Calculated distance to the site's neighbours and change in volume per atom for point defects in crystals that contain selenium

Here we look at 9 point defects in crystals that contain selenium. For each one, the table gives the distance to the site's neighbours and change in volume per atom as calculated with PBEsol using VASP.

| crystal | crystal structure | defect | mean distance to neighbours (Å) | change in volume (%) |
|---|---|---|---|---|
| MnSe | R-3m | Sb-doped, cell of 28 atoms | 2.735 | 0.5 |
| Cu2ZnSnSe4 | I-4 | P-doped, cell of 32 atoms | 2.427 | −1.6 |
| In2CdSe4 | Aem2 | 25% Sn | 2.696 | 1.7 |
| Cd3Hg3Se4S2 | P3m1 | 8.33% Sb | 2.722 | 0.9 |
| Zn2SeS | R3m | Cl-doped, cell of 32 atoms | 2.554 | 2.2 |
| MgSe | zinc blende | 12.5% I | 3.061 | 4.6 |
| GaAgSe2 | I-42d | 25% Sb | 2.636 | 5.0 |
| Zn5SeS4 | Cm | Al-doped, cell of 30 atoms | 2.298 | 1.6 |
| GeSn4Te4Se | R3m | 8.33% Sb | 3.030 | −1.4 |

The largest change in volume per atom belongs to GaAgSe2 with 25% Sb, at 5.0 %. At the other end sits P-doped Cu2ZnSnSe4, whose change in volume per atom of −1.6 % is the smallest in the table. In this set of crystals, the change in volume per atom does not tell us much about the distance to the site's neighbours. The two show no clear connection.